### Arsenic-doped crystals: distance to the site's neighbours and change in volume per atom

The table gives distance to the site's neighbours and change in volume per atom for 6 arsenic-doped crystals, calculated with SevenNet-l3i5 in SevenNet.

| crystal | crystal structure | defect | mean distance to neighbours (Å) | change in volume (%) |
|---|---|---|---|---|
| SrCaO2 | R-3m | As-doped, cell of 28 atoms | 2.80 | 6.093 |
| Y2CdSe4 | I4_1/amd | As-doped, cell of 28 atoms | 2.77 | 0.101 |
| Fe2TeSe | P-6m2 | As-doped, cell of 32 atoms | 2.57 | −0.540 |
| Mg2AlAgTe4 | I-42m | As-doped, cell of 40 atoms | 2.53 | −1.151 |
| Li2Si | R-3m | As-doped, cell of 24 atoms | 2.35 | 0.629 |
| Cu2PS4 | I-42m | As-doped, cell of 56 atoms | 2.21 | 0.525 |

In these data, distance to the site's neighbours does not follow change in volume per atom in any clear way. Distance to the site's neighbours ranges from 2.21 Å for As-doped Cu2PS4 to 2.80 Å for As-doped SrCaO2.